Memo on maximum atomic spin moment, gap between filled and empty levels and defect formation energy of nitrogen vacancies

I ran r2SCAN calculations in VASP 6.6.1 for 11 nitrogen vacancies and collected their maximum atomic spin moment, gap between filled and empty levels and defect formation energy in the table below.

| crystal | crystal structure | defect | max. spin moment of an atom (μB) | gap between filled and empty levels (eV) | defect formation energy (eV) |
|---|---|---|---|---|---|
| ScN | zinc blende | N vacancy, cell of 31 atoms | 0.042 | 0.000 | 4.74 |
| Al3InN4 | P-43m | N vacancy, cell of 31 atoms | 0.058 | 0.000 | 4.79 |
| Al2Ga2InN5 | R3m | N vacancy (next to 3 Ga and 1 In), cell of 29 atoms | 0.101 | 0.000 | 3.55 |
| Si3N4 | P6_3/m | N vacancy (site 2 of 2), cell of 27 atoms | 0.111 | 0.000 | 6.09 |
| Ge3N4 | P31c | N vacancy (site 4 of 4), cell of 27 atoms | 0.129 | 0.000 | 3.02 |
| ScAl2N3 | Cm | N vacancy (site 1 of 6), cell of 35 atoms | 0.152 | 0.823 | 4.59 |
| SiGe5N8 | I-4 | N vacancy (next to 2 Ge and 1 Si), cell of 27 atoms | 0.251 | 0.314 | 3.73 |
| Ge2SiN4 | Cc | N vacancy (site 4 of 4), cell of 27 atoms | 0.264 | 0.333 | 2.82 |
| ScAl5N6 | R3 | N vacancy (site 2 of 4), cell of 23 atoms | 0.297 | 0.398 | 5.46 |
| AlGaB4N6 | Pm | N vacancy (site 3 of 6), cell of 23 atoms | 0.314 | 0.286 | 2.77 |
| BaC2S2N2 | C2/c | N vacancy, cell of 27 atoms | 0.339 | 0.636 | 3.55 |

In general, a larger gap between filled and empty levels goes with a larger maximum atomic spin moment in this set, with some exceptions. One exception is the N vacancy in ScAl2N3: its gap between filled and empty levels is larger than that of the N vacancy in AlGaB4N6 (0.823 eV against 0.286 eV), yet its maximum atomic spin moment is smaller (0.152 μB against 0.314 μB).

For the defects, which are neutral, the energies assume exchange of atoms with the pure elements.